For 8 crystals that contain nitrogen, the mean nearest-neighbour distance, formation energy and density given below were calculated with PET-OMat-S using UPET. The mean atomic mass is given by the composition alone and requires no calculation of the crystal.

| crystal | structure | mean nearest-neighbour distance (Å) | mean atomic mass (u) | formation energy (eV/atom) | density (g/cm³) |
|---|---|---|---|---|---|
| ZrTi2V2N5 | Immm | 2.09 | 35.9 | -1.44 | 6.0 |
| ScMoN3 | P4mm | 1.92 | 36.6 | -0.79 | 4.5 |
| Y2Sc3Al2InN8 | Pmm2 | 2.20 | 37.1 | -1.30 | 5.2 |
| Al3In5N8 | Cm | 1.99 | 47.9 | -0.48 | 5.8 |
| ZrHfTi3MoN6 | Cm | 2.13 | 49.4 | -1.53 | 7.8 |
| Ta2Nb2V2C5N | Pm | 2.10 | 60.3 | -0.21 | 8.8 |
| VWCN | P2/m | 2.11 | 65.2 | -0.42 | 11.3 |
| CrWN2 | P-6m2 | 2.14 | 66.0 | -0.41 | 11.4 |

Of all entries, the highest density belongs to CrWN2 (11.4 g/cm³) and the lowest density to ScMoN3 (4.5 g/cm³). In most pairs of crystals, the one whose mean atomic mass is higher also has the higher density. Take Y2Sc3Al2InN8 and ZrTi2V2N5. The mean atomic mass of Y2Sc3Al2InN8 is higher, 37.1 u against 35.9 u, but its density, 5.2 g/cm³, is lower than that of ZrTi2V2N5, 6.0 g/cm³. Heavier atoms would by themselves raise the density of Y2Sc3Al2InN8 relative to ZrTi2V2N5. They occupy more room, however (11.87 Å³ against 9.88 Å³ per atom), and this makes Y2Sc3Al2InN8 the less dense crystal.